# Fermi velocity, lattice parameter a and density of crystals with the Heusler structure

The Fermi velocity, lattice parameter a and density of 15 crystals with the Heusler structure were calculated with vdW-DF-cx. The program was SIESTA 5.4.2. The results are in the table.

<table>
<tr><th>crystal</th><th>mean Fermi velocity (×10⁵ m/s)</th><th>a (Å)</th><th>density (g/cm³)</th></tr>
<tr><td>Li2CuP</td><td>5.18</td><td>5.84</td><td>3.6</td></tr>
<tr><td>Li2CuAs</td><td>5.64</td><td>6.01</td><td>4.7</td></tr>
<tr><td>Li2CuSb</td><td>6.44</td><td>6.30</td><td>5.3</td></tr>
<tr><td>Li2CuBi</td><td>7.26</td><td>6.44</td><td>7.1</td></tr>
<tr><td>LiGa2Rh</td><td>7.94</td><td>6.05</td><td>7.5</td></tr>
<tr><td>LiNi2Sn</td><td>5.10</td><td>5.99</td><td>7.5</td></tr>
<tr><td>TiMnCo2</td><td>2.79</td><td>5.76</td><td>7.7</td></tr>
<tr><td>LiLuCu2</td><td>5.43</td><td>6.38</td><td>7.9</td></tr>
<tr><td>Ni2AgSn</td><td>5.93</td><td>6.15</td><td>9.8</td></tr>
<tr><td>LiIn2Pt</td><td>11.26</td><td>6.59</td><td>10.0</td></tr>
<tr><td>LiIn2Ir</td><td>8.77</td><td>6.51</td><td>10.3</td></tr>
<tr><td>LuNi2Sn</td><td>3.90</td><td>6.34</td><td>10.7</td></tr>
<tr><td>LuTlCu2</td><td>7.99</td><td>6.51</td><td>12.2</td></tr>
<tr><td>AuPd2Bi</td><td>7.92</td><td>6.62</td><td>14.1</td></tr>
<tr><td>AuHgPd2</td><td>7.95</td><td>6.43</td><td>15.2</td></tr>
</table>

The density ranges from 3.6 g/cm³ for Li2CuP to 15.2 g/cm³ for AuHgPd2. The density and the lattice parameter a mostly rise together. A crystal with a higher density usually has a larger lattice parameter a. Compare Ni2AgSn and Li2CuBi. The density is higher for Ni2AgSn, 9.8 g/cm³ against 7.1 g/cm³. Still, the lattice parameter a of Ni2AgSn is smaller, 6.15 Å against 6.44 Å. Another exception is TiMnCo2 compared with Li2CuSb. Its density is higher: 7.7 g/cm³, while Li2CuSb has 5.3 g/cm³. Still, its lattice parameter a of 5.76 Å is smaller than the 6.30 Å of Li2CuSb. 9 crystals in the table contain lithium. Their mean density is 7.1 g/cm³. The other crystals have a mean density of 11.6 g/cm³. Going down the group in Li2CuP 3.6 g/cm³, Li2CuAs 4.7 g/cm³, Li2CuSb 5.3 g/cm³, Li2CuBi 7.1 g/cm³, the density rises step by step.